**Crystals of space group P2_1/m: static permittivity and formation energy**

The static permittivity and formation energy of 9 crystals of space group P2_1/m were computed with PBE in VASP. The table collects the results.

| crystal | static relative permittivity | formation energy (eV/atom) |
|---|---|---|
| LaYO3 | 23.0 | -3.4837 |
| HfSnO4 | 19.6 | -2.5171 |
| LaScO3 | 16.7 | -3.4856 |
| Mg3ZnO4 | 13.9 | -2.3732 |
| KH2N | 13.8 | -0.3537 |
| SrSO3 | 10.3 | -2.1938 |
| MgSnO2 | 10.1 | -1.8266 |
| Cs2Na2TeS | 10.1 | -1.0342 |
| BaTeCNCl | 8.4 | -0.9438 |

At -0.3537 eV/atom, the formation energy of KH2N is the highest in the set. The formation energy of LaScO3 is the lowest, at -3.4856 eV/atom. In general, a higher static permittivity goes with a lower formation energy, with some exceptions. For KH2N and MgSnO2 the order is not as expected. KH2N has a higher static permittivity (13.8 against 10.1) and a higher formation energy (-0.3537 eV/atom against -1.8266 eV/atom). The mean formation energy is -2.6467 eV/atom over the 6 crystals that contain oxygen and -0.7772 eV/atom over the remaining ones.